## Results for films with (110) faces: mean nearest-neighbour distance and surface energy

The table lists the mean nearest-neighbour distance and surface energy of 7 films with (110) faces, calculated with MACE-MPA-0 in MACE.

```
crystal	crystal structure	film	mean nearest-neighbour distance (Å)	surface energy (J/m²)
MgHf2IN3(110)	P4/mmm	4.5 Å	2.245	0.58
MgZnO2(110)	P4/mmm	4.3 Å	2.132	0.70
CdO(110)	zinc blende	14.6 Å	2.195	0.71
FePd(110)	P4/mmm	11.5 Å	2.650	1.73
Hf2CN(110)	P4/mmm	9.2 Å	2.229	1.77
NbCr2WN2(110)	P4mm	6.4 Å	2.026	1.77
FeNi(110)	P4/mmm	10.5 Å	2.482	2.58
```

Across the entries, the surface energy and the mean nearest-neighbour distance varied without a clear pattern between them. The highest surface energy in the table belonged to FeNi(110) (2.58 J/m²), the lowest to MgHf2IN3(110) (0.58 J/m²).